**Computed transverse speed of sound and estimated Vickers hardness for crystals that contain tin**

I've put the transverse speed of sound and estimated Vickers hardness of 15 crystals that contain tin into the table below. The figures come from PET-MAD-S 1.6 calculations run in UPET 0.3.1.

<table>
<tr><th>crystal</th><th>structure</th><th>transverse speed of sound (km/s)</th><th>estimated Vickers hardness (GPa)</th></tr>
<tr><td>Ge3Sn3N8</td><td>R-3m</td><td>4.1</td><td>18.00</td></tr>
<tr><td>SiGeSnN4</td><td>Pm</td><td>3.7</td><td>10.18</td></tr>
<tr><td>SiSnC</td><td>P3m1</td><td>3.6</td><td>9.82</td></tr>
<tr><td>Si4GeSn</td><td>Imm2</td><td>3.5</td><td>6.80</td></tr>
<tr><td>Si5Ge8Sn3</td><td>Pmm2</td><td>2.9</td><td>5.79</td></tr>
<tr><td>Si8GeSn6C</td><td>Cm</td><td>2.8</td><td>5.13</td></tr>
<tr><td>Si4GeSn3</td><td>Pm</td><td>2.8</td><td>4.99</td></tr>
<tr><td>Si4Ge7Sn3</td><td>R3m</td><td>2.7</td><td>5.34</td></tr>
<tr><td>Si3Ge4Sn3</td><td>Cm</td><td>2.7</td><td>5.22</td></tr>
<tr><td>SiGe4Sn</td><td>P3m1</td><td>2.6</td><td>5.10</td></tr>
<tr><td>Si3Ge2Sn3</td><td>Cm</td><td>2.6</td><td>4.58</td></tr>
<tr><td>Si2Ge3Sn3</td><td>Cm</td><td>2.4</td><td>4.42</td></tr>
<tr><td>Ge2Sn3C</td><td>Cm</td><td>2.4</td><td>4.95</td></tr>
<tr><td>Ge3Sn2</td><td>Cm</td><td>2.3</td><td>4.25</td></tr>
<tr><td>SiGeSn2</td><td>P-4m2</td><td>2.2</td><td>3.68</td></tr>
</table>

The estimated Vickers hardness ranges from 3.68 GPa for SiGeSn2 up to 18.00 GPa for Ge3Sn3N8. The table suggests that the estimated Vickers hardness tends to be higher in crystals whose transverse speed of sound is higher, at least as a rule. The trend breaks down for Si8GeSn6C and Si4Ge7Sn3. Although Si8GeSn6C has the higher transverse speed of sound of the two (2.8 km/s and 2.7 km/s), its estimated Vickers hardness is lower than that of Si4Ge7Sn3 (5.13 GPa and 5.34 GPa).